For 7 films with (100) faces, the table reports mean nearest-neighbour distance and surface energy as obtained from calculations with SevenNet-0+D3(BJ). These calculations were carried out in SevenNet.

| crystal | crystal structure | film | mean nearest-neighbour distance (Å) | surface energy (J/m²) |
|---|---|---|---|---|
| MgZn2O3(100) | Cmc2_1 | 4.9 Å | 1.9135 | 1.229 |
| ZrSO(100) | P4/nmm | 3.6 Å | 2.2794 | 0.725 |
| Zn6Te5Se(100) | C2 | 12.7 Å | 2.5483 | 0.417 |
| HfTiO4(100) | C2/m | 10.1 Å | 1.9445 | 1.172 |
| NbPO5(100) | P4/nmm | 16.1 Å | 1.6125 | 1.279 |
| BPS4(100) | I-4 | 7.9 Å | 1.9274 | 0.571 |
| FeTeSe(100) | Pmn2_1 | 3.7 Å | 2.3630 | 0.887 |

Crystals with a higher surface energy tend to have a smaller mean nearest-neighbour distance. The trend does not hold for FeTeSe(100) relative to BPS4(100). The surface energy is higher for FeTeSe(100) (0.887 J/m²) than for BPS4(100) (0.571 J/m²). The mean nearest-neighbour distance of FeTeSe(100) (2.3630 Å) is nonetheless larger than that of BPS4(100) (1.9274 Å). At 2.5483 Å, the mean nearest-neighbour distance of Zn6Te5Se(100) is the largest in the set. At 1.6125 Å, that of NbPO5(100) is the smallest.